Crystals that contain antimony: calculated volume per atom, density and formation energy

Using GPAW 26.7.0 at the LDA level, I obtained the volume per atom, density and formation energy for 20 crystals that contain antimony, as tabulated below. The column of mean atomic masses reflects only the composition given by each formula, not the calculations.

```
crystal                volume per atom (Å³)  density (g/cm³)  formation energy (eV/atom)  mean atomic mass (u)
GaSbAs2 (R3m)                          27.1             5.22                       0.074                  85.3
Al2In4B2Sb3As5 (Pm)                    24.0             5.51                       0.023                  79.7
GaSb (I-4m2)                           22.2             7.17                       0.004                  95.7
In4Bi3Sb (I4mm)                        27.9             8.97                       0.002                 151.0
GeSb2Te4 (I-4m2)                       29.8             6.59                       0.000                 118.1
GeBiSbTe4 (I-4m2)                      30.8             7.04                      -0.011                 130.5
GaInSb2 (P3m1)                         30.3             5.86                      -0.088                 107.0
InAlSb2 (R3m)                          30.6             5.22                      -0.114                  96.3
GaIn3Sb3P (Pmm2)                       29.5             5.71                      -0.119                 101.3
Ga4Sb3P (Amm2)                         25.6             5.47                      -0.152                  84.4
Ga2SbAs (P3m1)                         24.9             5.59                      -0.185                  84.0
Ga2In2SbP3 (Amm2)                      24.2             5.01                      -0.194                  73.0
Al4Sb3P (Amm2)                         26.1             4.01                      -0.216                  63.0
Rh2Sb (antifluorite)                   17.3            10.46                      -0.283                 109.2
Al3GaSbAs3 (R3m)                       23.8             4.34                      -0.333                  62.1
V6SbN2 (P312)                          12.7             6.61                      -0.439                  50.6
Al4SbP3 (Pmm2)                         21.9             3.06                      -0.456                  40.3
TiNiSb (half-Heusler)                  16.3             7.74                      -0.582                  76.1
LuNiSb (half-Heusler)                  18.9            10.38                      -0.948                 118.5
Y3ScPt4Sb4 (P-43m)                     22.0             9.92                      -1.243                 131.6
```

In general, the mean atomic mass is higher where the density is higher, although the trend is not strict. Compare V6SbN2 and GaSbAs2. The density of V6SbN2 is higher (6.61 g/cm³ against 5.22 g/cm³), but its mean atomic mass is lower (50.6 u against 85.3 u), contrary to the tendency. I find GaSbAs2 less dense than V6SbN2 despite its heavier atoms. The reason is the volume per atom, 27.1 Å³ for GaSbAs2 against 12.7 Å³ for V6SbN2, since density is the mean atomic mass divided by that volume. I find a similar density for GeSb2Te4 and V6SbN2, 6.59 g/cm³ against 6.61 g/cm³, while the mean atomic mass separates them clearly, 118.1 u against 50.6 u. The mean density is 4.43 g/cm³ for the 5 crystals that contain aluminium and 7.18 g/cm³ for those that do not. Rh2Sb shows the highest density in the table, 10.46 g/cm³, while Al4SbP3 shows the lowest, 3.06 g/cm³. Measured volumes are usually slightly larger than those from LDA, so measured densities are usually slightly lower.